# The maximum atomic spin moment and density of states near the Fermi level of crystals of space group P-6m2

We collect here the maximum atomic spin moment and density of states near the Fermi level of 8 crystals of space group P-6m2. revTPSS calculations in VASP 6.6.1 provide every value. We take the geometries from an earlier relaxation with PBE.

```
crystal	max. spin moment of an atom (μB)	DOS within 0.2 eV of the Fermi level (states/eV per atom)
Ta3Mn3Sn2	1.979	0.9
CoNiPd	2.015	1.1
Cr3Fe3Sn2	2.296	0.6
Fe2CoNi	2.517	1.1
Fe2CoPd	2.788	1.3
MnZn3	2.816	0.7
Sc3Mn3Sn2	3.378	0.8
Zr3Mn3Sn2	3.409	0.9
```

Cr3Fe3Sn2 has the lowest density of states near the Fermi level of the set and Fe2CoPd the highest, with 0.6 states/eV per atom and 1.3 states/eV per atom. Across the table, the density of states near the Fermi level and the maximum atomic spin moment appear unrelated.